We start from a table of 8 crystals of space group Pm. The columns give the density, effective hole mass and band gap, which were obtained from r2SCAN calculations run in VASP.

| crystal | density (g/cm³) | hole mass (mₑ) | band gap (eV) |
|---|---|---|---|
| TiSn2Pb3O9 | 8.7 | 0.8 | 2.4 |
| Zr2TiPb3O9 | 7.8 | 0.6 | 3.0 |
| GaIn3N4 | 6.7 | 0.1 | 0.4 |
| Ge2Sn6Te2Se5S | 5.6 | 0.5 | 1.0 |
| AlGa2As3 | 4.8 | 0.2 | 1.3 |
| Ga2In2AsP3 | 4.7 | 0.2 | 0.7 |
| Al3GaC3 | 3.8 | 0.6 | 1.5 |
| Mg5ZnTeSe3S2 | 3.3 | 0.6 | 2.1 |

- As a rule, band gap and effective hole mass move together in this table. A larger band gap tends to come with a larger effective hole mass, though not in every case.
- A departure from this is found for Zr2TiPb3O9 and TiSn2Pb3O9. Although the band gap of Zr2TiPb3O9 is larger (3.0 eV versus 2.4 eV), its effective hole mass is smaller (0.6 mₑ versus 0.8 mₑ).
- If we sort by effective hole mass, TiSn2Pb3O9 comes out on top with 0.8 mₑ and GaIn3N4 ends up last with 0.1 mₑ.